Crystals of space group P4_32_12: density, band gap and mean nearest-neighbour distance

Ran 8 crystals of space group P4_32_12 in VASP with r2SCAN. The table lists the resulting density, band gap and mean nearest-neighbour distance. Mean atomic mass here is a formula value, not an output of the runs.

<table>
<tr><th>crystal</th><th>mean atomic mass (u)</th><th>density (g/cm³)</th><th>band gap (eV)</th><th>mean nearest-neighbour distance (Å)</th></tr>
<tr><td>CO2</td><td>15</td><td>3.235</td><td>7.362</td><td>1.3729</td></tr>
<tr><td>SiO2</td><td>20</td><td>2.320</td><td>6.341</td><td>1.6122</td></tr>
<tr><td>C</td><td>12</td><td>3.547</td><td>5.337</td><td>1.5706</td></tr>
<tr><td>GeO2</td><td>35</td><td>3.934</td><td>3.941</td><td>1.7638</td></tr>
<tr><td>Na2Zn2O3</td><td>32</td><td>4.200</td><td>1.818</td><td>2.0389</td></tr>
<tr><td>CdP2</td><td>58</td><td>4.136</td><td>1.675</td><td>2.2939</td></tr>
<tr><td>Si</td><td>28</td><td>2.546</td><td>1.440</td><td>2.3650</td></tr>
<tr><td>Cu2S</td><td>53</td><td>6.051</td><td>0.899</td><td>2.2725</td></tr>
</table>

The density of Cu2S is the highest here, 6.051 g/cm³. That of SiO2 is the lowest, 2.320 g/cm³. Sorting by density roughly sorts by mean atomic mass too. A higher density mostly goes with a higher mean atomic mass. Not all pairs follow. For C, density is 3.547 g/cm³ and mean atomic mass is 12 u. For SiO2, density is 2.320 g/cm³ and mean atomic mass is 20 u. So the higher density comes with the lower mean atomic mass here. SiO2 is the less dense one. Its atoms are heavier than those of C. But its volume per atom is 14.34 Å³, against 5.62 Å³. Since density is mass over volume per atom, the extra room decides it. Na2Zn2O3 and CdP2 barely differ in density (4.200 g/cm³, 4.136 g/cm³). In mean atomic mass they are well apart (32 u, 58 u).